# Calculated electron affinity and band gap for films with (110) faces

The table below lists the electron affinity and band gap of 12 films with (110) faces, all calculated with PBE+D3(BJ) in VASP 6.6.1. The crystal structures used here had been relaxed beforehand with PBEsol.

```
crystal       crystal structure                    film  electron affinity (eV)  band gap (eV)
KF(110)               rock salt                   7.5 Å                    0.93          4.677
Na2BrCl(110)             P4/mmm                   8.7 Å                    1.87          4.664
SiO2(110)                 I-42d                   5.3 Å                    3.28          4.159
CsI(110)              CsCl type                   9.6 Å                    1.48          3.392
C(110)                  diamond         3.8 Å, H-capped                    1.11          2.732
SiC(110)            zinc blende         7.7 Å, H-capped                    3.07          2.063
GeO2(110)                rutile                  15.7 Å                    6.30          1.458
GaAs(110)           zinc blende                  10.0 Å                    4.15          0.744
In2SbAs(110)                  –  9 Å, Sb at the surface                    3.77          0.654
CdGeAs2(110)              I-42d                   8.4 Å                    4.36          0.567
GeSn(110)           zinc blende        10.8 Å, H-capped                    3.89          0.524
InAs(110)           zinc blende                   6.4 Å                    4.47          0.400
```

The electron affinity ranges from 0.93 eV for KF(110) up to 6.30 eV for GeO2(110). On the whole, the band gap runs against the electron affinity: where the electron affinity is larger, the band gap tends to be smaller. One exception to this is GeO2(110), which has a larger electron affinity than GeSn(110) (6.30 eV against 3.89 eV), yet its band gap of 1.458 eV is larger than the 0.524 eV of GeSn(110). Likewise, Na2BrCl(110) has a larger electron affinity than C(110), with 1.87 eV against 1.11 eV, and still its band gap of 4.664 eV is larger than the 2.732 eV found for C(110). The 3 crystals that contain germanium have a mean electron affinity of 4.85 eV, while the others average 2.68 eV.